## Calculated transverse speed of sound, c-axis product of resistivity and mean free path and elastic constant C13 of crystals with the hcp structure

The table below gives the transverse speed of sound, c-axis product of resistivity and mean free path and elastic constant C13 of 7 crystals with the hcp structure. I calculated all values with r2SCAN in the unnamed code.

```
crystal  transverse speed of sound (km/s)  c-axis product of resistivity and mean free path (×10⁻¹⁶ Ω m²)  C13 (GPa)
Ti                                  3.392                                                          10.489         77
Ag                                  1.708                                                           8.931         73
Re                                  2.935                                                           4.580        231
Al                                  3.283                                                           4.556         60
Os                                  3.530                                                           4.342        234
Tc                                  3.552                                                           3.856        201
Ru                                  4.136                                                           3.803        187
```

Of the crystals in the table, Ti has the largest c-axis product of resistivity and mean free path (10.489 ×10⁻¹⁶ Ω m²) and Ru the smallest (3.803 ×10⁻¹⁶ Ω m²). As a tendency, the c-axis product of resistivity and mean free path and the transverse speed of sound run in opposite directions: the crystals whose c-axis product of resistivity and mean free path is larger mostly have a transverse speed of sound that is lower. Ti does not fit this tendency: its c-axis product of resistivity and mean free path is larger than that of Re (10.489 ×10⁻¹⁶ Ω m² against 4.580 ×10⁻¹⁶ Ω m²), yet its transverse speed of sound is higher (3.392 km/s against 2.935 km/s).